## Computed volume per atom and density of crystals that contain germanium

The table below lists the volume per atom and density of 21 crystals that contain germanium. All values were calculated with LDA in CP2K.

| crystal | structure | volume per atom (Å³) | density (g/cm³) |
|---|---|---|---|
| Na2Ge2Br3Cl3 | P-4m2 | 28.085 | 3.177 |
| Mg2Zn2SiGeS8 | C2/m | 18.610 | 3.420 |
| Al2CuGeS5 | P3m1 | 16.639 | 3.886 |
| SiGe3N4O2 | P1 | 12.835 | 4.321 |
| Si2GeSn | P-4m2 | 23.168 | 4.435 |
| SiGe3 | Pmn2_1 | 21.159 | 4.826 |
| Si2GeSn2 | R3m | 25.089 | 4.848 |
| Si3GeSn3 | Cm | 25.034 | 4.861 |
| Mg2CuGeO4 | Cm | 10.030 | 5.149 |
| Si5Ge3PbC3 | Cm | 15.960 | 5.216 |
| Si3Ge5SnPb | Cm | 23.251 | 5.523 |
| SiGe5Sn4 | Imm2 | 25.852 | 5.563 |
| Ge2TeS | Cm | 22.465 | 5.635 |
| Ge11Sn5 | Pm | 25.216 | 5.731 |
| Ge2Sn | Imm2 | 25.361 | 5.761 |
| Ge4Sn3C | P-43m | 22.577 | 6.056 |
| GeSn2C | P3m1 | 20.762 | 6.440 |
| In2GeTe3S | R3m | 26.357 | 6.454 |
| In4GeO8 | C2/m | 12.909 | 6.530 |
| GaGeSb3Te7 | P3m1 | 29.047 | 6.674 |
| Ni4SiGe3 | Pmn2_1 | 12.367 | 8.069 |

For these crystals the volume per atom and the density appear unrelated, at least in any way that is clear from the table. Density is the mean atomic mass divided by the volume per atom. With the mass in u and the volume in Å³, multiplying by 1.6605 gives the density in g/cm³.

For the 3 crystals that contain tellurium, the mean density comes to 6.254 g/cm³. The remaining crystals give a mean of 5.212 g/cm³. The density ranges from 3.177 g/cm³ for Na2Ge2Br3Cl3 to 8.069 g/cm³ for Ni4SiGe3.